**Table of mean nearest-neighbour distance and band gap for sheets that contain germanium**

Each of the 12 sheets that contain germanium in the table was calculated with PBE+D3(BJ) in the unnamed plane-wave code, and the columns give the resulting mean nearest-neighbour distance and band gap.

```
crystal              form  mean nearest-neighbour distance (Å)  band gap (eV)
GeSnSe3S         2 layers                                2.545          0.312
SiGe5AsP5        3 layers                                2.346          0.604
SiGeP2       single layer                                2.301          1.587
Ge2SnSe3S3   single layer                                2.506          0.376
GeSnSe2S2    single layer                                2.522          0.413
GeSn2Se6         3 layers                                2.622          0.362
ZrGeTe4      single layer                                2.741          0.621
Ga3TlGe4Te4  single layer                                2.547          0.424
GeSn2Se5S    single layer                                2.599          0.478
Cr2SiGeTe6       2 layers                                2.555          0.327
GeSeS            5 layers                                2.473          0.000
TiGePTe2         3 layers                                2.652          0.000
```

Averaged over the 3 crystals that contain silicon, the band gap is 0.839 eV, compared with 0.332 eV for the rest. No clear tendency links the band gap of these crystals to their mean nearest-neighbour distance.